Crystals of space group Amm2 that contain oxygen: shear modulus and volume per atom

This table lists the shear modulus and volume per atom of 17 crystals of space group Amm2 that contain oxygen, as calculated with MACE-MPA-0 in MACE 0.3.16.

| crystal | shear modulus (GPa) | volume per atom (Å³) |
|---|---|---|
| Hf2InTlO6 | 22.2 | 20.6 |
| MgZnCd2S2O2 | 20.3 | 19.7 |
| Na12In2CuAgO8 | 14.0 | 18.6 |
| Sc2TiFeO6 | 24.1 | 17.1 |
| Ba2Sr2RuMoO8 | 41.0 | 15.3 |
| NbInPb2O6 | 31.2 | 15.2 |
| ScTaPb2O6 | 52.0 | 14.3 |
| TaSbO5 | 78.6 | 14.2 |
| KScHf2O6 | 64.1 | 14.1 |
| SrSn2PbO6 | 73.1 | 13.9 |
| Mg3CdO4 | 30.9 | 13.9 |
| IrMoO5 | 49.4 | 13.6 |
| BaSrRu2O6 | 63.9 | 13.2 |
| KLaRu2O6 | 61.8 | 12.7 |
| MgFeS2O8 | 36.8 | 12.0 |
| ZrHfAl4O10 | 68.7 | 11.4 |
| CaMgTi4O8 | 69.9 | 10.6 |

Volume per atom ranges from 10.6 Å³ for CaMgTi4O8 to 20.6 Å³ for Hf2InTlO6. Crystals with a larger volume per atom mostly have a lower shear modulus.

Not every pair follows this. For TaSbO5, the volume per atom is larger than for MgFeS2O8 (14.2 Å³ against 12.0 Å³), but the shear modulus is higher (78.6 GPa against 36.8 GPa). For ScTaPb2O6, volume per atom is 14.3 Å³ and shear modulus is 52.0 GPa. For TaSbO5, volume per atom is nearly the same at 14.2 Å³, while shear modulus is clearly different at 78.6 GPa. Averaged over the 3 crystals that contain indium, the volume per atom is 18.1 Å³. For the rest it is 14.0 Å³.